# Crystals that contain rhodium: calculated Debye temperature and elastic constant C11

The table below lists the Debye temperature and elastic constant C11 of 13 crystals that contain rhodium, as calculated with PET-OMAD-S in UPET.

\begin{tabular}{lrrr}
\hline
crystal & structure & elastic Debye temperature (K) & C11 (GPa) \\
\hline
LiSc2Rh & Heusler & 306.8 & 134.2 \\
SrRh2 & cubic Laves & 282.4 & 176.3 \\
RhSb3 & Im-3 & 289.5 & 176.6 \\
RhTe & NiAs type & 241.8 & 179.6 \\
Al3Rh & Cu3Au type & 422.7 & 198.0 \\
YRh2 & cubic Laves & 346.5 & 231.8 \\
LiRhO2 & R-3m & 437.5 & 245.0 \\
AlRh & CsCl type & 488.1 & 299.4 \\
Ta2Rh & I4/mcm & 247.6 & 304.5 \\
Al2RhIr & P4/mmm & 439.1 & 328.8 \\
NbAlRh2 & P4/mmm & 438.7 & 338.1 \\
Rh2O3 & R-3c & 539.8 & 374.6 \\
RhRu & P-3m1 & 497.8 & 545.8 \\
\hline
\end{tabular}

The Debye temperature ranges from 241.8 K for RhTe to 539.8 K for Rh2O3. As a rule, though not without exceptions, the crystals with the higher Debye temperature are also those with the higher elastic constant C11. This does not hold for Al3Rh and Ta2Rh. The Debye temperature is 422.7 K for Al3Rh and 247.6 K for Ta2Rh, whereas the elastic constant C11 is 198.0 GPa for Al3Rh and 304.5 GPa for Ta2Rh, so that the elastic constant C11 of Al3Rh is lower. Despite closely similar values of Debye temperature (488.1 K for AlRh, 497.8 K for RhRu), the elastic constant C11 is 299.4 GPa for AlRh and 545.8 GPa for RhRu.